Calculations with r2SCAN in GPAW 26.7.0 were carried out for 6 crystals of space group I-4m2 that contain silicon. The table gives the resulting densities of states near the Fermi level. The geometries were taken from an earlier relaxation carried out with PBEsol. The mean atomic mass is obtained from the composition and does not depend on the calculations.

\begin{tabular}{lrr}
\hline
crystal & mean atomic mass (u) & DOS within 0.2 eV of the Fermi level (states/eV per atom) \\
\hline
Si3GeC2 & 30 & 0.2 \\
Si5C & 25 & 0.0 \\
HfTaNiSi2 & 95 & 0.8 \\
SiGe & 50 & 0.3 \\
HfCoNiSi2 & 70 & 0.4 \\
TaCoNiSi2 & 71 & 0.6 \\
\hline
\end{tabular}

Ordering the table by mean atomic mass yields the same sequence as ordering it by density of states near the Fermi level, with no crystal out of place. Averaged over the 3 crystals that contain nickel, the density of states near the Fermi level is 0.6 states/eV per atom. For the others, the average is 0.2 states/eV per atom. Of the crystals in the table, HfTaNiSi2 has the highest density of states near the Fermi level at 0.8 states/eV per atom, and Si5C the lowest at 0.0 states/eV per atom.